# Calculated density, minimum optical phonon frequency and maximum zone-centre phonon frequency without LO shift of crystals that contain platinum

We calculated the density, minimum optical phonon frequency and maximum zone-centre phonon frequency without LO shift of 9 crystals that contain platinum with LDA in VASP 6.6.1. The results are collected in the table below.

| crystal | structure | density (g/cm³) | min. optical phonon at Γ (cm⁻¹) | max. phonon at Γ, no LO shift (cm⁻¹) |
|---|---|---|---|---|
| Be5Pt | F-43m | 7.8 | 288.42 | 892.50 |
| Ga2Pt | antifluorite | 10.9 | 171.65 | 173.62 |
| PtSe2 | CdI2 type | 10.1 | 164.45 | 219.93 |
| HfPtSn | half-Heusler | 13.3 | 157.07 | 176.97 |
| MgPtSb | half-Heusler | 9.3 | 141.03 | 244.41 |
| PtMo | P4/mmm | 16.4 | 138.64 | 193.18 |
| PdPtSi2 | Pmn2_1 | 10.2 | 63.59 | 408.18 |
| Pt6SiGe2 | P-62m | 16.9 | 53.95 | 334.69 |
| GaPt2 | P-62m | 17.6 | 47.81 | 219.67 |

When the crystals are compared by minimum optical phonon frequency, those with a higher minimum optical phonon frequency mostly have a lower density. Compare Ga2Pt and MgPtSb. Ga2Pt has the higher minimum optical phonon frequency, 171.65 cm⁻¹ against 141.03 cm⁻¹. Its density, however, is higher: 10.9 g/cm³ against 9.3 g/cm³.

The tendency also fails for HfPtSn and PdPtSi2. HfPtSn has the higher minimum optical phonon frequency of the two (157.07 cm⁻¹ and 63.59 cm⁻¹), yet the density of HfPtSn, 13.3 g/cm³, is higher than the 10.2 g/cm³ of PdPtSi2. GaPt2 has the highest density, 17.6 g/cm³. Be5Pt has the lowest, 7.8 g/cm³. Compare MgPtSb and PtMo. Their minimum optical phonon frequencies are close, 141.03 cm⁻¹ against 138.64 cm⁻¹. Their densities are not: 9.3 g/cm³ against 16.4 g/cm³.